This table collects calculated defect formation energy, outward shift of the neighbours and maximum shift of a host atom for 7 point defects in crystals that contain tungsten. The method throughout is PBEsol, and the program is the unnamed code.

```
crystal	crystal structure	defect	defect formation energy (eV)	mean outward shift of neighbours (Å)	max. shift of a host atom (Å)
Ti4Al2WC3	R3m	W-on-Al antisite (next to 6 Al and 6 Ti), cell of 40 atoms	2.361	0.0	0.034
W3Mo2	I4/mmm	W vacancy (next to 4 Mo and 4 W), cell of 24 atoms	3.230	0.0	0.022
WMoSi3Ge	Amm2	Mo-on-Ge antisite, cell of 36 atoms	2.989	0.0	0.025
NbAl6W	P4/mmm	Nb vacancy, cell of 31 atoms	2.346	0.0	0.139
Al10WMo	P312	Al vacancy (site 4 of 5), cell of 35 atoms	2.039	0.0	0.128
WP2	C2/m	P-on-W antisite, cell of 36 atoms	1.769	0.0	0.128
W4SeS7	–	S vacancy (site 1 of 3), sheet, cell of 35 atoms	3.051	0.0	0.094
```

Broadly, the defect formation energy moves against the maximum shift of a host atom: a larger maximum shift of a host atom mostly goes with a lower defect formation energy. Compare the Nb vacancy in NbAl6W with the P-on-W antisite in WP2: the maximum shift of a host atom of the Nb vacancy in NbAl6W is larger (0.139 Å against 0.128 Å), while its defect formation energy is higher (2.346 eV against 1.769 eV). This runs against the tendency.